### A table of lattice parameter a and density of states near the Fermi level for crystals of the CsCl type

For 6 crystals of the CsCl type, we calculate the lattice parameter a and density of states near the Fermi level with MS1, running the calculations in VASP, and collect the results in the table below. We take the mean atomic mass straight from each formula rather than from the calculations.

```
crystal  a (Å)  DOS within 0.2 eV of the Fermi level (states/eV per atom)  mean atomic mass (u)
AlPd      3.05                                                      0.309                    67
GaPd      3.06                                                      0.333                    88
CdPd      3.23                                                      0.403                   109
MnCo      2.83                                                      0.692                    57
CoNi      2.81                                                      0.927                    59
CuPd      2.96                                                      1.023                    85
```

Where the lattice parameter a is larger, the mean atomic mass tends to be higher too. With a lattice parameter a of 3.05 Å, AlPd outranks CuPd at 2.96 Å. Its mean atomic mass, however, comes out lower: 67 u for AlPd against 85 u for CuPd. CdPd has the largest lattice parameter a in the table, 3.23 Å, while CoNi has the smallest, 2.81 Å.